## Results for crystals of space group R-3m that contain chlorine: formation energy, minimum direct gap and lattice parameter a

Entries: 10 crystals of space group R-3m that contain chlorine. Columns: formation energy, minimum direct gap and lattice parameter a, as calculated with PBE in GPAW 26.7.0.

| crystal | formation energy (eV/atom) | minimum direct gap (eV) | a (Å) |
|---|---|---|---|
| Ag2ICl | -0.349 | 0.62 | 4.218 |
| Li4NCl | -0.866 | 1.80 | 3.674 |
| Li4AsCl | -0.967 | 0.45 | 4.344 |
| Li4PCl | -0.990 | 0.80 | 4.234 |
| LiAgCl2 | -1.131 | 2.88 | 3.796 |
| NaInCl4 | -1.208 | 2.21 | 4.996 |
| Ba2NCl | -1.319 | 1.11 | 4.141 |
| Sr2NCl | -1.423 | 1.97 | 3.915 |
| Na2BrCl | -1.750 | 4.18 | 4.142 |
| RbLaCl4 | -2.318 | 4.05 | 5.092 |

Where the formation energy is higher, the minimum direct gap is smaller in most cases. The comparison between Li4NCl and Li4PCl breaks the pattern. The formation energy is -0.866 eV/atom for Li4NCl and -0.990 eV/atom for Li4PCl, but the minimum direct gap of Li4NCl, 1.80 eV, is larger than the 0.80 eV found for Li4PCl. Na2BrCl has the largest minimum direct gap (4.18 eV), Li4AsCl the smallest (0.45 eV).